# Point defects in crystals that contain germanium compared by maximum gap near the Fermi level, change in volume per atom and distance to the site's neighbours

What this table holds is the maximum gap near the Fermi level, change in volume per atom and distance to the site's neighbours of 14 point defects in crystals that contain germanium. None of it is measured: every value comes from GFN1-xTB calculations run in tblite.

| crystal | crystal structure | defect | max. gap near the Fermi level (eV) | change in volume (%) | mean distance to neighbours (Å) |
|---|---|---|---|---|---|
| SiGe | P-6m2 | In-doped, cell of 36 atoms | 0.27 | 0.4 | 2.697 |
| Si7Ge8Sn | Cm | Sb-doped, cell of 32 atoms | 0.27 | 1.0 | 2.664 |
| Si3Ge2 | R3m | As-doped, cell of 40 atoms | 0.21 | -0.1 | 2.554 |
| Si3Ge5 | P-43m | As-doped, cell of 32 atoms | 0.26 | -0.1 | 2.543 |
| Si5Ge3 | Cm | Ga-doped, cell of 32 atoms | 0.23 | 0.7 | 2.523 |
| Si5Ge7 | P3m1 | Al-doped, cell of 36 atoms | 0.21 | 0.5 | 2.504 |
| Si7Ge3 | Cm | Al-doped, cell of 30 atoms | 0.23 | 0.7 | 2.482 |
| Si2Ge3 | R3m | 5.56% P | 0.28 | -1.0 | 2.466 |
| GeC | P3m1 | P-doped, cell of 30 atoms | 1.49 | 5.3 | 2.327 |
| Ge | P4_32_12 | B-doped, cell of 24 atoms | 0.56 | -3.5 | 2.222 |
| Si2GeC3 | P3m1 | Ga-doped, cell of 24 atoms | 1.23 | 1.6 | 2.105 |
| Si4Ge5Sn | Cm | C-doped, cell of 30 atoms | 0.34 | -5.0 | 2.073 |
| Si5GeN8 | R-3m | Ga-doped, cell of 28 atoms | 1.75 | 1.7 | 2.062 |
| GeC7 | P-43m | Si-doped, cell of 64 atoms | 4.52 | -0.3 | 1.777 |

Looking across the table, a larger maximum gap near the Fermi level tends to come with a smaller distance to the site's neighbours. The tendency does not hold for every pair. In-doped SiGe has the larger maximum gap near the Fermi level (0.27 eV against 0.21 eV for Al-doped Si5Ge7), yet its distance to the site's neighbours of 2.697 Å is larger than that of Al-doped Si5Ge7, at 2.504 Å. Another exception shows up when you put Sb-doped Si7Ge8Sn next to Ga-doped Si5Ge3. The maximum gap near the Fermi level of Sb-doped Si7Ge8Sn is larger, 0.27 eV to 0.23 eV, while its distance to the site's neighbours is larger, 2.664 Å to 2.523 Å. The 3 crystals that contain carbon have a mean maximum gap near the Fermi level of 2.41 eV, while the others average 0.42 eV.